Crystals that contain zinc: elastic constant C33, minimum optical phonon frequency and longitudinal speed of sound

Here we compare 14 crystals that contain zinc by their elastic constant C33, minimum optical phonon frequency and longitudinal speed of sound. Every value comes from a SevenNet-0+D3(BJ) calculation in SevenNet.

```
crystal,structure,C33 (GPa),min. optical phonon at Γ (cm⁻¹),longitudinal speed of sound (km/s)
MgZnSi2O6,R3,288.4,154.69,8.15
MgZnSn2O6,R3,199.3,124.52,6.09
Mg4ZnCdO6,P-3m1,284.9,72.61,7.02
ZnAlAsSe,R3m,116.5,66.75,4.75
SrZnNF,P4/nmm,139.2,53.20,4.45
Mg2Zn2CdO5,R3m,214.3,42.04,5.81
MgZnCd2O4,P3m1,183.0,40.93,5.07
MgZnCd2S4,P3m1,103.3,36.40,4.61
Zn4TeSeS2,P3m1,110.6,34.01,4.31
Mg2Zn3Cd2S7,R3m,111.8,28.41,4.97
MgZnCd2Se4,P3m1,85.4,26.10,3.68
Mg2Zn3Cd2Se7,R3m,92.0,20.67,3.95
Zn2Cd2SeS3,R3m,111.3,18.92,4.25
Mg2Zn3Cd2Te7,R3m,66.2,16.23,3.38
```

Crystals with a higher minimum optical phonon frequency mostly have a higher longitudinal speed of sound as well. The trend does not hold for SrZnNF and Mg2Zn3Cd2S7. The minimum optical phonon frequency of SrZnNF (53.20 cm⁻¹) exceeds that of Mg2Zn3Cd2S7 (28.41 cm⁻¹), while the longitudinal speed of sound of SrZnNF (4.45 km/s) is lower than the 4.97 km/s of Mg2Zn3Cd2S7. Between Mg2Zn3Cd2Te7, at 16.23 cm⁻¹, and MgZnSi2O6, at 154.69 cm⁻¹, lie the minimum optical phonon frequencies of all the other crystals. Swapping one element for its heavier neighbour in the same group lowers the minimum optical phonon frequency each time: MgZnCd2O4 40.93 cm⁻¹, MgZnCd2S4 36.40 cm⁻¹, MgZnCd2Se4 26.10 cm⁻¹.